**Computed band gap and formation energy of crystals of space group P2 that contain oxygen**

For 10 crystals of space group P2 that contain oxygen, the band gap and formation energy given here come from r2SCAN calculations run in VASP. The mean atomic mass is not a calculated result but follows from the formula.

```
crystal    band gap (eV)  mean atomic mass (u)  formation energy (eV/atom)
LaLuTa2O8            4.5                 66.98                     −3.5689
Hf3SnO8              4.4                 65.18                     −3.3902
ZrSiO4               5.2                 30.55                     −3.2179
HfSiSn2O8            3.3                 47.67                     −2.5545
HfGe2SnO8            3.1                 47.54                     −2.2978
MgCdMo2O8            2.8                 38.05                     −2.2293
SiGe3O8              3.4                 31.16                     −2.0735
WSiGeO6              1.1                 42.28                     −2.0636
Li5In3O4             0.0                 36.93                     −1.4502
In3Cu5O4             0.0                 60.52                     −0.5372
```

Crystals with a larger band gap mostly have a lower formation energy, though not without exception. Compare SiGe3O8 with HfGe2SnO8: the band gap is 3.4 eV against 3.1 eV, while the formation energy is −2.0735 eV/atom against −2.2978 eV/atom, so the formation energy of SiGe3O8 is higher despite its larger band gap.